For 10 crystals of space group Cmmm, the table gives the mean nearest-neighbour distance and maximum zone-centre phonon frequency without LO shift as calculated with LDA in CP2K 2026.2.

| crystal | mean nearest-neighbour distance (Å) | max. phonon at Γ, no LO shift (cm⁻¹) |
|---|---|---|
| TiSi | 2.598 | 370 |
| TiSiO4 | 1.810 | 872 |
| VCdO3 | 1.867 | 876 |
| InMoO4 | 1.970 | 795 |
| CaZnO2 | 2.020 | 587 |
| GeSnO4 | 1.905 | 792 |
| SnSiO4 | 1.822 | 843 |
| ZrTi2N | 2.088 | 667 |
| MoGeO4 | 1.880 | 801 |
| ZrGeO4 | 1.922 | 802 |

- Crystals with a higher maximum zone-centre phonon frequency without LO shift tend to have a smaller mean nearest-neighbour distance.
- VCdO3 runs against this tendency: its maximum zone-centre phonon frequency without LO shift is higher than that of TiSiO4 (876 cm⁻¹ vs. 872 cm⁻¹), but its mean nearest-neighbour distance is larger (1.867 Å vs. 1.810 Å).
- In the table, the largest mean nearest-neighbour distance belongs to TiSi (2.598 Å) and the smallest mean nearest-neighbour distance to TiSiO4 (1.810 Å).